A comparison of minimum direct gaps in crystals that contain tellurium

Calculations with LDA in FLEUR MaX-R8.1 provided the minimum direct gaps of 9 crystals that contain tellurium, which are presented in the following table. The calculations were performed on structures that had been relaxed with PBEsol beforehand. The mean atomic mass requires no calculation of the kind reported here, since it is fixed by the chemical formula.

```
crystal	structure	minimum direct gap (eV)	mean atomic mass (u)
Mg3Te2Se	I-4m2	1.986	67.85
Ga2TeS2	I4_1md	1.982	66.23
MgZnTe2	P-4m2	1.418	86.22
MgZn3Te4	P-43m	1.199	91.36
Zn3TeSeS	Imm2	0.935	72.46
K4SnTe4	P-43m	0.740	87.28
PtTeS	F-43m	0.730	118.25
ZnCdTeSe	R3m	0.504	96.09
Pb4Te3Se	P4/mmm	0.219	161.32
```

With a minimum direct gap of 1.986 eV, Mg3Te2Se stands at the top of the set. Pb4Te3Se stands at the bottom, with 0.219 eV. The data suggest an inverse tendency: where the mean atomic mass is higher, the minimum direct gap is usually smaller. One departure from the trend concerns Mg3Te2Se and Ga2TeS2. With 67.85 u against 66.23 u, Mg3Te2Se has the higher mean atomic mass, but its minimum direct gap (1.986 eV) is larger than that of Ga2TeS2 (1.982 eV).